The volume per atom and density in the following table were computed in VASP with RPBE+D3, for 7 crystals of three elements. The mean atomic mass column does not come from the calculations but from the chemical formula.

| crystal | structure | volume per atom (Å³) | mean atomic mass (u) | density (g/cm³) |
|---|---|---|---|---|
| CeRh3B2 | P6/mmm | 13.2 | 78.4 | 9.83 |
| BiClO | P4/nmm | 19.7 | 86.8 | 7.33 |
| BaTiO3 | P4mm | 13.7 | 46.6 | 5.67 |
| ZrBrN | Pmmn | 22.1 | 61.7 | 4.65 |
| CsSnI3 | cubic perovskite | 49.5 | 126.5 | 4.24 |
| KFeF3 | cubic perovskite | 14.8 | 30.4 | 3.40 |
| LiAlH4 | P4/mmm | 10.2 | 6.3 | 1.03 |

On the whole, the volume per atom tends to be larger where the mean atomic mass is higher. Compare CeRh3B2 and KFeF3: the mean atomic mass is higher for CeRh3B2 (78.4 u, against 30.4 u), but the volume per atom is smaller (13.2 Å³, against 14.8 Å³).